Crystals of three elements: Fermi velocity and degree of spin polarisation near the Fermi level

Here we collect the Fermi velocity and degree of spin polarisation near the Fermi level of 11 crystals of three elements. The values come from calculations with WC, run in GPAW. These calculations start from structures relaxed beforehand with PBEsol. The formula alone gives the mean atomic mass. No calculation is needed for it.

```
crystal            mean atomic mass (u)  mean Fermi velocity (×10⁵ m/s)  degree of spin polarisation (%)
FeOs2Sn (Heusler)                138.75                             3.0                               24
Fe2PdPt (Pmmm)                   103.30                             4.4                               44
Fe2CoPt (I4/mmm)                  91.43                             3.0                               27
AlCo2Pt (Pmmm)                    84.98                             2.4                               61
Mn2AlAu (Pmmm)                    83.46                             3.1                               43
FeCoPd2 (Pmmm)                    81.90                             2.8                               72
TaVP2 (P4/mmm)                    73.46                             3.7                               33
VCo2Sn (Heusler)                  71.88                             1.5                               59
Fe2CoNi (P4/mmm)                  57.33                             2.4                               75
MnAl2Cu (P4/mmm)                  43.11                             4.3                               19
LiNiO2 (R-3m)                     24.41                             1.6                              100
```

There is an inverse trend between the degree of spin polarisation near the Fermi level and the Fermi velocity. Crystals with a higher degree of spin polarisation near the Fermi level mostly show a lower Fermi velocity. Fe2PdPt and FeOs2Sn break the pattern. The degree of spin polarisation near the Fermi level is 44 % for Fe2PdPt and 24 % for FeOs2Sn. The Fermi velocity is 4.4 ×10⁵ m/s for Fe2PdPt and 3.0 ×10⁵ m/s for FeOs2Sn, so that of Fe2PdPt is higher. Fe2CoNi and VCo2Sn are another exception. Fe2CoNi has the higher degree of spin polarisation near the Fermi level, with 75 % against 59 %. Yet its Fermi velocity is higher than that of VCo2Sn, with 2.4 ×10⁵ m/s against 1.5 ×10⁵ m/s. LiNiO2 has the highest degree of spin polarisation near the Fermi level in the table, 100 %. MnAl2Cu has the lowest, 19 %.